**Films that contain nickel and their work function and density of states near the Fermi level**

Table entries give the work function and density of states near the Fermi level for 12 films that contain nickel. These values come from PBE calculations carried out in GPAW 26.7.0. Before these calculations, all structures were relaxed with PBEsol.

```
crystal          crystal structure                    film  work function (eV)  DOS within 0.2 eV of the Fermi level (states/eV per atom)
TlNi2S2(100)                I4/mmm                   7.4 Å                4.57                                                       0.97
HfNi2Si2(100)               I4/mmm                   3.7 Å                4.41                                                       0.60
TiNiGe2(100)                Pmn2_1                   7.8 Å                4.28                                                       0.59
AlNi2Ge(110)                     –  8 Å, Ge at the surface                4.72                                                       0.56
Zn2GaInNi4(110)                  –  8 Å, In at the surface                4.39                                                       0.55
Al2NiRu(110)                P4/mmm                   8.4 Å                4.79                                                       0.54
NiGe(100)                     Pnma                   8.0 Å                4.62                                                       0.54
Ni3S2(10-11)                   R32                  12.0 Å                4.60                                                       0.49
AlNi(110)                CsCl type                  12.1 Å                4.76                                                       0.47
Al2CoNi(100)                  Pmma                   8.1 Å                4.81                                                       0.47
NiSi(100)                     Pmmn                  10.4 Å                4.71                                                       0.36
NiPtSiGe(110)                 P4mm                   4.7 Å                4.76                                                       0.31
```

The work function ranges from 4.28 eV for TiNiGe2(100) to 4.81 eV for Al2CoNi(100). The table shows a tendency for the work function to decrease as the density of states near the Fermi level increases.

The tendency does not hold for Al2NiRu(110) and NiSi(100): Al2NiRu(110) has the higher density of states near the Fermi level, 0.54 states/eV per atom against 0.36 states/eV per atom, but a larger work function, 4.79 eV against 4.71 eV. Among the 4 entries that contain aluminium, the mean work function is 4.77 eV. Among the other entries, it is 4.54 eV.